Computed volume per atom and effective hole mass, crystals that contain cadmium

The table gives volume per atom and effective hole mass for 16 crystals that contain cadmium, calculated with PBE in VASP.

```
crystal             volume per atom (Å³)  hole mass (mₑ)
Zn5CdO6 (Cm)                      13.112            0.31
Mg2ZnCdO4 (Cm)                    13.355            0.82
Zn2Cd2Se3S (Fmm2)                 25.625            0.21
ZnCdSn4O6 (Cm)                    18.135            1.85
MgZnCd2Se4 (Pc)                   27.491            0.30
RbCd2BO3F2 (R32)                  21.728            2.26
Tl2CdSe2O6 (R-3m)                 17.982            1.59
ZnBeCdTe3 (P3m1)                  29.319            0.26
Mg2ZnCdO4 (Imm2)                  10.953            0.76
Cd2P2O7 (C2/m)                    13.003            1.64
Zn3CdSe4 (R3m)                    25.124            0.24
Cd3TeSeS (Cc)                     30.456            0.17
Zn2CdS3 (Cmc2_1)                  21.976            0.41
Mn2ZnCdS4 (Pm)                    22.578            0.36
LaTlCdMoO6 (F-43m)                14.381            1.26
Zn2Cd2SeS3 (Fmm2)                 23.832            0.30
```

Cd3TeSeS has the largest volume per atom in the table, at 30.456 Å³, and Mg2ZnCdO4 (Imm2) the smallest, at 10.953 Å³. On the whole, the effective hole mass is smaller where the volume per atom is larger. RbCd2BO3F2 and Mg2ZnCdO4 (Imm2) are an exception. The volume per atom of RbCd2BO3F2, 21.728 Å³, exceeds that of Mg2ZnCdO4 (Imm2), 10.953 Å³, yet the effective hole mass of RbCd2BO3F2 is larger: 2.26 mₑ against 0.76 mₑ. The 8 crystals that contain oxygen have a mean volume per atom of 15.331 Å³. The others average 25.800 Å³. The volume per atom hardly differs between Zn5CdO6 and Cd2P2O7, 13.112 Å³ and 13.003 Å³. Their effective hole mass does: 0.31 mₑ and 1.64 mₑ.